Values of longitudinal speed of sound, Young's modulus and transverse speed of sound are given for 19 crystals of two elements. They were obtained from SevenNet-l3i5 calculations run in SevenNet 0.13.0.

```
crystal     structure  longitudinal speed of sound (km/s)  Young's modulus (GPa)  transverse speed of sound (km/s)
MnCo3          P4/mmm                                8.09                 305.74                               3.4
NiSi2        fluorite                                6.12                  49.65                               1.9
PbTe        rock salt                                2.94                  54.31                               1.7
CaPb3      Cu3Au type                                2.25                  20.20                               0.9
Ba2Si    antifluorite                                3.05                  23.01                               1.5
PtW3       Cu3Au type                                4.48                 181.26                               1.8
GaN         rock salt                                6.95                 260.30                               3.8
NiB         CsCl type                                7.21                  62.91                               1.7
NaCl        rock salt                                4.53                  34.96                               2.6
BaCa5            C2/m                                3.32                  16.73                               1.8
FePt3      Cu3Au type                                4.94                 276.05                               2.4
ZrO2         I4_1/amd                                6.98                 103.08                               2.8
Pd4W             I4/m                                4.53                 150.97                               2.0
PdP2             C2/c                                4.60                  75.03                               2.3
Au2Se3           Fdd2                                2.12                  24.39                               1.0
W2Mo5            C2/m                                5.32                 155.31                               2.1
TiMo6            Fmmm                                5.58                 107.33                               2.0
HfB2           P6/mmm                                6.47                 391.73                               3.8
Sn9C              I-4                                3.15                  26.17                               1.3
```

The Young's modulus is highest for HfB2 and lowest for BaCa5, at 391.73 GPa and 16.73 GPa respectively. A higher transverse speed of sound mostly goes with a higher Young's modulus in these crystals. The trend does not hold for NaCl relative to PtW3: transverse speed of sound 2.6 km/s against 1.8 km/s, Young's modulus 34.96 GPa against 181.26 GPa. The crystal with the higher transverse speed of sound thus has the lower Young's modulus.